This table collects substitution energy and distance to the site's neighbours for 9 gold-doped crystals, all obtained from PET-OMat-S calculations in UPET 0.3.1.

| crystal | crystal structure | defect | substitution energy (eV) | mean distance to neighbours (Å) |
|---|---|---|---|---|
| Zr2Cu | I4/mmm | Au-doped, cell of 27 atoms | -0.81 | 3.03 |
| InPd3 | I4/mmm | Au-doped, cell of 32 atoms | 0.08 | 2.88 |
| NaPd3 | I4/mmm | Au-doped, cell of 32 atoms | -0.40 | 2.86 |
| AgPt3 | Cu3Au type | Au-doped, cell of 32 atoms | 0.09 | 2.83 |
| NiPd | WC type | Au-doped, cell of 36 atoms | -0.11 | 2.75 |
| PtSi | Pnma | Au-doped, cell of 32 atoms | 1.80 | 2.74 |
| Cu3Pt | Cu3Au type | Au-doped, cell of 32 atoms | 0.28 | 2.70 |
| NiCuSi | half-Heusler | Au-doped, cell of 24 atoms | 0.37 | 2.46 |
| BeF2 | P6_222 | Au-doped, cell of 27 atoms | 7.91 | 2.15 |

Au-doped Zr2Cu has the largest distance to the site's neighbours in the table, 3.03 Å, and Au-doped BeF2 the smallest, 2.15 Å. Most crystals with a higher substitution energy show a smaller distance to the site's neighbours. Compare Au-doped InPd3 and Au-doped NaPd3. The substitution energy is 0.08 eV for Au-doped InPd3 and -0.40 eV for Au-doped NaPd3, and the distance to the site's neighbours is 2.88 Å for Au-doped InPd3 and 2.86 Å for Au-doped NaPd3. The crystal with the higher substitution energy thus has the larger distance to the site's neighbours, against the tendency. Conventions: neutral defects, atoms exchanged with the pure elements.